This table summarises the mean nearest-neighbour distance and surface energy of 19 films that contain copper. The values are not measured but were calculated with PBE in Quantum ESPRESSO.

```
crystal          crystal structure    film  mean nearest-neighbour distance (Å)  surface energy (J/m²)
Ta2AlCu(110)                  Pmmm   4.6 Å                                2.688                  1.977
Al3Cu(11-20)                  R-3m   8.5 Å                                2.594                  0.968
ZnCu(110)                CsCl type  14.7 Å                                2.555                  1.108
Al2Cu(10-10)             CdI2 type  12.5 Å                                2.514                  1.096
CuTe2Br(010)                P2_1/c  12.0 Å                                2.508                  0.249
CuRh2(101)                  I4/mcm   7.3 Å                                2.504                  1.251
BaNiCuAs2(100)               I-4m2   4.2 Å                                2.493                  0.585
Al5Ni3Cu2(110)              P4/mmm   8.3 Å                                2.483                  1.339
Al3Cu2(10-10)                P-3m1  10.8 Å                                2.475                  1.373
NiCu4(001)                    C2/m   5.4 Å                                2.473                  1.569
AlNiCu(100)                   I4mm   4.4 Å                                2.469                  1.892
CoCu(10-10)                  P-3m1   8.7 Å                                2.454                  1.827
NiCu(11-20)                   R-3m   7.5 Å                                2.433                  1.994
Al2CoCu(110)                  Cmme   4.2 Å                                2.425                  1.516
CuBiSCl2(100)                 Cmcm   6.0 Å                                2.423                  0.248
Cu2SnS3(010)                    Cc  11.6 Å                                2.305                  0.391
LaCuSO(11-20)                P-6m2   4.0 Å                                2.168                  0.296
AlIn2Cu3O6(100)               C2/m   7.1 Å                                1.867                  1.589
Cu2O(111)                    Pn-3m  10.0 Å                                1.858                  0.754
```

Within this set of crystals, the mean nearest-neighbour distance does not appear to depend on the surface energy in any systematic way. The 3 crystals that contain sulfur have a mean surface energy of 0.312 J/m², compared with 1.318 J/m² for the remainder.